### Computed formation energy, mean nearest-neighbour distance, density and minimum direct gap for a set of crystals of space group Imma

For 10 crystals of space group Imma, the formation energy, mean nearest-neighbour distance, density and minimum direct gap were calculated with PBEsol, using Quantum ESPRESSO. The table collects the results.

| crystal | formation energy (eV/atom) | mean nearest-neighbour distance (Å) | density (g/cm³) | minimum direct gap (eV) |
|---|---|---|---|---|
| YScO3 | −3.60 | 2.10 | 4.9 | 3.6 |
| SrZrO3 | −3.40 | 2.17 | 5.5 | 3.7 |
| MgAl2O4 | −3.01 | 1.85 | 3.6 | 4.7 |
| AlGaO3 | −2.40 | 1.85 | 5.2 | 2.0 |
| BaZrGe2O7 | −2.35 | 1.98 | 6.3 | 2.2 |
| AlInO3 | −2.31 | 1.94 | 6.3 | 1.9 |
| BaGe2SnO7 | −1.85 | 1.98 | 6.6 | 0.9 |
| MnCdGeO4 | −1.39 | 1.98 | 6.0 | 0.3 |
| Ge2SiN4 | −0.50 | 1.90 | 5.8 | 2.3 |
| PtSnS4 | −0.45 | 2.41 | 5.6 | 1.0 |

The formation energy ranges from −3.60 eV/atom for YScO3 to −0.45 eV/atom for PtSnS4. Crystals with a higher formation energy mostly have a smaller minimum direct gap. Compare Ge2SiN4 with AlInO3: a higher formation energy for Ge2SiN4 (−0.50 eV/atom against −2.31 eV/atom) comes with a larger minimum direct gap (2.3 eV against 1.9 eV). A mean formation energy of −1.52 eV/atom holds for the 4 crystals that contain germanium, against −2.53 eV/atom for the rest.

Not all of these crystals are necessarily accessible. Calculations like these cannot decide that, and some structures exist only on paper.